I calculated the lattice parameter a and density of 10 crystals of space group I-42m with vdW-DF-C09, using SIESTA, and put the results in the table below. The mean atomic mass column comes straight from the chemical formula, not from the calculations.

| crystal | a (Å) | density (g/cm³) | mean atomic mass (u) |
|---|---|---|---|
| Au2HgSnSe4 | 6.0625 | 7.680 | 129 |
| Ag2HgSnSe4 | 6.0041 | 6.377 | 106 |
| Cu2HgSnSe4 | 5.8799 | 6.442 | 95 |
| Cu2ZnSnSe4 | 5.7459 | 5.498 | 78 |
| Cu3AsSe4 | 5.6285 | 5.453 | 73 |
| BaNa2SiSe4 | 7.4201 | 3.985 | 66 |
| KNb2BiO6 | 5.6622 | 6.790 | 53 |
| ZnCu2GeS4 | 5.2974 | 4.369 | 49 |
| KLaNb2O6 | 5.6563 | 5.922 | 46 |
| BaNa2SiS4 | 7.0671 | 2.926 | 42 |

The lattice parameter a ranges from 5.2974 Å for ZnCu2GeS4 up to 7.4201 Å for BaNa2SiSe4. In this set, the lattice parameter a and the mean atomic mass don't seem to be connected in any obvious way.